Table of ionisation energy, electron affinity and minimum direct gap for films that contain oxygen

Listed here are the ionisation energy, electron affinity and minimum direct gap of 8 films that contain oxygen. Each value was computed with PBE+U in SIESTA 5.4.2. All calculations start from structures relaxed with PBE.

| crystal | crystal structure | film | ionisation energy (eV) | electron affinity (eV) | minimum direct gap (eV) |
|---|---|---|---|---|---|
| NaCuO2(100) | C2/m | 8.6 Å | 5.72 | 5.06 | 1.0 |
| TiGe2O6(001) | C2 | 17.6 Å | 8.02 | 4.15 | 3.9 |
| MgTiO3(100) | C2/m | 19.0 Å | 7.32 | 3.71 | 3.8 |
| TiZnO3(010) | Pna2_1 | 5.1 Å | 6.37 | 3.23 | 3.2 |
| ZrTiO4(100) | Pmn2_1 | 5.9 Å | 7.27 | 3.15 | 4.1 |
| HfTiO4(100) | I-4m2 | 3.9 Å | 7.00 | 2.98 | 4.2 |
| Mg2Ti3O8(100) | C2/m | 14.6 Å | 5.68 | 2.73 | 3.1 |
| Sr2HfTiO6(100) | I4/m | 8.5 Å | 5.73 | 2.58 | 3.1 |

Where the ionisation energy is higher, the minimum direct gap is mostly larger as well. TiGe2O6(001) and HfTiO4(100) go against this. The ionisation energy of TiGe2O6(001) is higher, 8.02 eV against 7.00 eV. Yet its minimum direct gap is smaller, 3.9 eV against 4.2 eV.